Calculated formation energies for crystals that contain germanium

Calculated values of formation energies for 19 crystals that contain germanium follow. Method: PBE, program: Quantum ESPRESSO. Mean atomic mass needs no calculation. The formula fixes it.

```
crystal         structure  mean atomic mass (u)  formation energy (eV/atom)
TiZn2GeO6              R3                 34.73                       −1.93
Cd2GeSnO6              R3                 51.22                       −1.40
CoGeSnO4               Pm                 44.90                       −1.01
Ca3GeP              Pm-3m                 44.77                       −0.60
SrGe2           CdI2 type                 77.63                       −0.50
Pt4SiGe3             I4mm                128.29                       −0.43
Ni3PdGe4           P2_1/m                 71.63                       −0.32
Ge2Se3S                P1                 69.04                       −0.28
WMoSi2Ge2            Amm2                 80.20                       −0.20
Ge4Te3Se              R3m                 94.04                       −0.12
GaGeSbTe4           I-4m2                110.64                       −0.02
PdGe          zinc blende                 89.53                       −0.01
Ge2BiSb3Te8           R3m                124.31                        0.00
Si13Ge                R3m                 31.27                        0.01
HfSiGe3SnAs8           Pm                 81.61                        0.09
Si9GeSn6              R3m                 64.85                        0.15
HfGe2Sn               R3m                110.61                        0.26
Ge3Sn3P5N3            P-6                 55.07                        0.40
ZnAg2GeH8            P3m1                 30.15                        0.40
```

3 entries contain oxygen. Their formation energy averages −1.45 eV/atom, compared with −0.07 eV/atom for the others. In this set, mean atomic mass shows no clear dependence on formation energy.